## Overview of cadmium-doped crystals that contain nitrogen with calculated change in volume per atom, distance to the site's neighbours and substitution energy

We calculate the change in volume per atom, distance to the site's neighbours and substitution energy of 6 cadmium-doped crystals that contain nitrogen with LDA, using VASP 6.6.1, and collect the values in the table below.

\begin{tabular}{lrrrrr}
\hline
crystal & crystal structure & defect & change in volume (\%) & mean distance to neighbours (Å) & substitution energy (eV) \\
\hline
Al5GaPN5 & P3m1 & Cd-doped, cell of 36 atoms & 2.2 & 2.19 & 2.93 \\
GaIn3N4 & Pm & Cd-doped, cell of 32 atoms & 2.0 & 2.23 & 3.07 \\
In5BN6 & P31m & Cd-doped, cell of 36 atoms & 0.1 & 2.28 & 1.86 \\
AlN & wurtzite & Cd-doped, cell of 36 atoms & 2.5 & 2.15 & 6.23 \\
Sc2VN3 & P-3m1 & Cd-doped, cell of 24 atoms & 4.1 & 2.24 & 5.22 \\
GaIn2N3 & P3m1 & Cd-doped, cell of 36 atoms & 1.5 & 2.25 & 2.73 \\
\hline
\end{tabular}

Ranking the crystals by substitution energy and by change in volume per atom gives broadly similar orders, with a higher substitution energy usually meaning a larger change in volume per atom. Cd-doped GaIn3N4 departs from this tendency: its substitution energy is higher than that of Cd-doped Al5GaPN5 (3.07 eV against 2.93 eV), yet its change in volume per atom is smaller (2.0 % against 2.2 %). All defects carry no charge. Their energies assume that atoms are exchanged with the pure elements.